The shear modulus, maximum zone-centre phonon frequency without LO shift, bulk modulus and formation energy of 11 crystals that contain nitrogen were calculated with PET-OMat-S, using UPET 0.3.1, and are given in the table.

```
crystal       structure  shear modulus (GPa)  max. phonon at Γ, no LO shift (cm⁻¹)  bulk modulus (GPa)  formation energy (eV/atom)
Al2Sb6PN7            Cm                   29                                699.46                64.7                        0.14
CoN         zinc blende                   33                                575.42               240.5                        0.05
Cr4C3N            Pm-3m                  127                                553.04               217.4                       -0.01
B5P4N                Cm                  136                                891.77               172.4                       -0.36
YGaIn2N4             Cm                   49                                603.76               119.1                       -0.43
Cr2WN3            P-6m2                  156                                540.44               224.0                       -0.45
Nb7MoN8            P2/m                   86                                564.48               280.6                       -0.82
YScAlN3            C2/m                   96                                645.79               177.2                       -1.50
ZrHf2Ti2N5         Imm2                  141                                547.56               249.0                       -1.78
Zr4TiN5            C2/m                  130                                520.81               232.6                       -1.78
LuN           rock salt                  135                                172.43               155.2                       -1.94
```

Of all entries, Al2Sb6PN7 has the highest formation energy, 0.14 eV/atom, and LuN the lowest formation energy, -1.94 eV/atom. On the whole, maximum zone-centre phonon frequency without LO shift follows formation energy: the higher the formation energy, the higher the maximum zone-centre phonon frequency without LO shift, with exceptions. Cr4C3N and YScAlN3 go against this: Cr4C3N has the higher formation energy (-0.01 eV/atom against -1.50 eV/atom) but the lower maximum zone-centre phonon frequency without LO shift (553.04 cm⁻¹ against 645.79 cm⁻¹).